Computed values for crystals of four elements: band gaps

Calculations with LDA in GPAW gave the band gaps of 10 crystals of four elements. The table below shows the results. The geometries come from an earlier relaxation with PBE+D3(BJ). The mean atomic mass was not computed in the calculations. It is derived from the formula.

| crystal | structure | mean atomic mass (u) | band gap (eV) |
|---|---|---|---|
| NbSbP2Cl2 | P3m1 | 58 | 0.00 |
| LiAsNF | R3m | 29 | 1.39 |
| LuCuH2F2 | R3m | 46 | 1.19 |
| NbMoSe2S2 | P3m1 | 68 | 0.00 |
| WMoTe3S | Cm | 116 | 0.56 |
| In4TeSeS2 | P3m1 | 91 | 0.00 |
| AsPTeSe2 | Cm | 78 | 0.19 |
| SnPbAsP | R3m | 108 | 0.37 |
| TiSnSe2S2 | Cm | 65 | 0.00 |
| HfReSeS3 | P3m1 | 90 | 0.00 |

The table holds 5 crystals that contain selenium. The mean band gap is 0.04 eV for these and 0.70 eV for the rest. In this table, the mean atomic mass and the band gap show no clear relation. Measured band gaps are usually larger than those calculated with LDA.